Mean nearest-neighbour distance and work function in a set of sheets that contain tellurium

For 13 sheets that contain tellurium, the mean nearest-neighbour distance and work function were calculated with r2SCAN using the unnamed code, and the results are collected in the table below.

```
crystal	mean nearest-neighbour distance (Å)	work function (eV)
HfPtTe2SeS	2.586	4.7
HfSn2Te3SeS2	2.657	5.6
Zr4Te3SeS4	2.661	5.2
In2Te3	2.931	5.6
TiTe2	2.775	5.0
ZrSnTe4	2.922	5.5
GeTeSe	2.650	5.4
In2SnTe4	2.979	5.1
Ta2PdTe5	2.730	4.8
Ta2NiTe5	2.650	4.7
ZrTiTe2Se2	2.663	5.0
Ge2TeSe2S	2.546	5.4
ZrHfTe2S2	2.662	5.1
```

Splitting the table, the 3 entries that contain tin average 5.4 eV in work function, compared with 5.1 eV for the others. There is no evident trend linking the work function to the mean nearest-neighbour distance across these entries.